# Point defects in crystals that contain titanium: density of states near the Fermi level, maximum shift of a host atom and outward shift of the neighbours

The table below lists the density of states near the Fermi level, maximum shift of a host atom and outward shift of the neighbours of 11 point defects in crystals that contain titanium, as calculated with PBEsol in the unnamed code.

| crystal | crystal structure | defect | DOS within 0.4 eV of the Fermi level (states/eV per atom) | max. shift of a host atom (Å) | mean outward shift of neighbours (Å) |
|---|---|---|---|---|---|
| HfTiSi4 | F222 | Si vacancy (14-fold site), cell of 35 atoms | 0.41 | 0.3 | 0.0 |
| Ti3VSi2C2 | P3m1 | Ti vacancy (site 2 of 3), cell of 31 atoms | 0.44 | 0.1 | 0.0 |
| Hf3Ti2Ga3 | P6_3/mcm | Hf-on-Ti antisite, cell of 32 atoms | 0.85 | 0.1 | 0.1 |
| Ti8C5 | R-3m | Ti vacancy (3-fold site), cell of 25 atoms | 0.60 | 0.1 | 0.1 |
| Hf4TiC2N3 | R3m | N vacancy (site 1 of 3), cell of 29 atoms | 0.25 | 0.1 | 0.1 |
| Zr2Ti2Si3Ge | Pm | Si-on-Ge antisite, cell of 32 atoms | 0.41 | 0.0 | 0.0 |
| TiPdSi2 | Pmc2_1 | Si vacancy (next to 3 Pd, 2 Si and 4 Ti), cell of 31 atoms | 0.56 | 0.4 | -0.1 |
| TiIr2WO8 | Immm | O vacancy (next to 2 Ir and 1 Ti), cell of 23 atoms | 0.39 | 0.1 | 0.0 |
| MgTiCo6C2 | P4/mmm | Ti-on-Mg antisite, cell of 40 atoms | 0.61 | 0.2 | -0.1 |
| TiMo8 | I4/mmm | Mo vacancy (next to 6 Mo and 2 Ti), cell of 26 atoms | 0.72 | 0.1 | 0.0 |
| Ti8Si7Ge | C2/m | Si vacancy (site 4 of 5), cell of 31 atoms | 0.67 | 0.1 | 0.0 |

No clear tendency links the maximum shift of a host atom with the density of states near the Fermi level in this set of crystals. Among these crystals, the Hf-on-Ti antisite in Hf3Ti2Ga3 has the highest density of states near the Fermi level and the N vacancy in Hf4TiC2N3 the lowest.